Here we list 8 crystals that contain iron together with their net spin moments per atom. The values are results of WC calculations that we run in SIESTA 5.4.2. The crystal structures used here are relaxed beforehand with LDA. The mean atomic mass is not a calculated result. It follows from the formula.

| crystal | structure | net moment per atom (μB) | mean atomic mass (u) |
|---|---|---|---|
| FeAuC2O6 | R-3 | 0.48 | 37 |
| Mn2Fe5Co3 | P4/mmm | 1.86 | 57 |
| Fe5Co3Ni2 | P4/mmm | 1.99 | 57 |
| FeNi3 | Cu3Au type | 1.18 | 58 |
| Cs2GaFeS4 | C2 | 0.00 | 65 |
| Fe5Co3Pd2 | P4/mmm | 1.94 | 67 |
| HfGa6Fe6 | Immm | 0.79 | 72 |
| Fe5Co3Pt2 | P4/mmm | 1.92 | 85 |

The net spin moment per atom ranges from 0.00 μB for Cs2GaFeS4 to 1.99 μB for Fe5Co3Ni2. We find no clear link between net spin moment per atom and mean atomic mass in these data.